### Films that contain oxygen: calculated band gap, ionisation energy and electron affinity

Calculated with RPBE in Quantum ESPRESSO, the band gap, ionisation energy and electron affinity of 6 films that contain oxygen are collected in the table below. The crystal structures had been relaxed with PBE before these calculations.

| crystal | crystal structure | film | band gap (eV) | ionisation energy (eV) | electron affinity (eV) |
|---|---|---|---|---|---|
| SiO2(0001) | P3_221 | 11.0 Å | 3.8 | 8.269 | 4.45 |
| Rh2O3(0001) | R-3c | 9.4 Å | 0.5 | 4.856 | 4.40 |
| SiGeO4(001) | P2_1/c | 7.1 Å | 3.1 | 7.035 | 3.92 |
| ZnWO4(001) | P2/c | 10.0 Å | 3.3 | 7.623 | 4.32 |
| Ga2O3(100) | C2/m | 12.1 Å | 2.2 | 6.917 | 4.72 |
| ZnO(10-10) | wurtzite | 11.4 Å | 1.0 | 5.670 | 4.64 |

Band gap and ionisation energy put the crystals in an identical order, with no exceptions. At the top of the band gap range sits SiO2(0001) with 3.8 eV. At the bottom is Rh2O3(0001) with 0.5 eV.